We report the band gap and electron affinity of 13 films that contain oxygen, calculated at the r2SCAN+rVV10 level with the unnamed plane-wave code.

```json
[
  {"crystal": "PbO2(010)", "crystal structure": "Pbcn", "film": "5.9 Å", "band gap (eV)": 0.77, "electron affinity (eV)": 6.947},
  {"crystal": "SiGeN2O(010)", "crystal structure": "Cm", "film": "4.5 Å", "band gap (eV)": 1.19, "electron affinity (eV)": 5.342},
  {"crystal": "ZrTi3O8(100)", "crystal structure": "Cmmm", "film": "9.9 Å", "band gap (eV)": 1.92, "electron affinity (eV)": 5.741},
  {"crystal": "TiGeO4(100)", "crystal structure": "Cmmm", "film": "12.8 Å", "band gap (eV)": 1.99, "electron affinity (eV)": 5.951},
  {"crystal": "NbVO5(010)", "crystal structure": "Cm", "film": "5.5 Å", "band gap (eV)": 2.07, "electron affinity (eV)": 4.786},
  {"crystal": "Ca2SnO4(100)", "crystal structure": "Pbam", "film": "11.5 Å", "band gap (eV)": 2.12, "electron affinity (eV)": 3.701},
  {"crystal": "TaVO5(010)", "crystal structure": "P2_1/m", "film": "5.6 Å", "band gap (eV)": 2.44, "electron affinity (eV)": 4.803},
  {"crystal": "MoPbO4(001)", "crystal structure": "I4_1/a", "film": "9.2 Å", "band gap (eV)": 2.74, "electron affinity (eV)": 4.351},
  {"crystal": "Ba3Sc2O6(101)", "crystal structure": "I4/mmm", "film": "8.1 Å", "band gap (eV)": 3.17, "electron affinity (eV)": 1.236},
  {"crystal": "LuVO4(110)", "crystal structure": "I4_1/amd", "film": "5.0 Å", "band gap (eV)": 3.43, "electron affinity (eV)": 4.495},
  {"crystal": "KLaTi2O6(100)", "crystal structure": "I-42m", "film": "5.5 Å", "band gap (eV)": 3.50, "electron affinity (eV)": 1.790},
  {"crystal": "MgTiO3(0001)", "crystal structure": "R-3", "film": "18.5 Å", "band gap (eV)": 4.03, "electron affinity (eV)": 1.985},
  {"crystal": "YPO4(110)", "crystal structure": "I4_1/amd", "film": "7.3 Å", "band gap (eV)": 5.24, "electron affinity (eV)": 2.367}
]
```

As a general tendency, the electron affinity is smaller in crystals whose band gap is larger. An exception appears for YPO4(110) and Ba3Sc2O6(101), where YPO4(110) has the larger band gap (5.24 eV against 3.17 eV) but a larger electron affinity (2.367 eV against 1.236 eV). TiGeO4(100) and SiGeN2O(010) do not follow the tendency either, since TiGeO4(100) has the larger band gap (1.99 eV vs. 1.19 eV) while its electron affinity is larger than that of SiGeN2O(010) (5.951 eV vs. 5.342 eV). The electron affinity is largest for PbO2(010) (6.947 eV) and smallest for Ba3Sc2O6(101) (1.236 eV).